**Table of Young's modulus and band gap for crystals of space group Cm that contain nitrogen**

The table below lists the Young's modulus and band gap of 8 crystals of space group Cm that contain nitrogen. All values were calculated with GFN1-xTB in tblite.

| crystal | Young's modulus (GPa) | band gap (eV) |
|---|---|---|
| InB5As3N3 | 145.3 | 0.0 |
| AlB4AsN4 | 72.0 | 0.0 |
| AlB5As3N3 | 290.1 | 0.2 |
| AlB3P2N2 | 237.0 | 0.8 |
| B4P3N | 333.0 | 1.2 |
| B5P4N | 338.3 | 1.8 |
| B8P3N5 | 497.8 | 1.9 |
| B6AsN5 | 565.3 | 2.1 |

Of the crystals in the table, B6AsN5 has the highest Young's modulus, at 565.3 GPa, and AlB4AsN4 has the lowest, at 72.0 GPa. In this table, a higher Young's modulus mostly goes along with a larger band gap. AlB3P2N2 and AlB5As3N3 are one counterexample. The Young's modulus of AlB5As3N3 (290.1 GPa) is higher than that of AlB3P2N2 (237.0 GPa), but the band gap of AlB5As3N3 (0.2 eV) is smaller than that of AlB3P2N2 (0.8 eV). Taken together, the 3 crystals in the table that contain aluminium have a mean Young's modulus of 199.7 GPa. For the other crystals, the mean is 375.9 GPa. It should be kept in mind that some of these crystals exist only on paper, and calculations of this kind cannot show whether all of them can be made.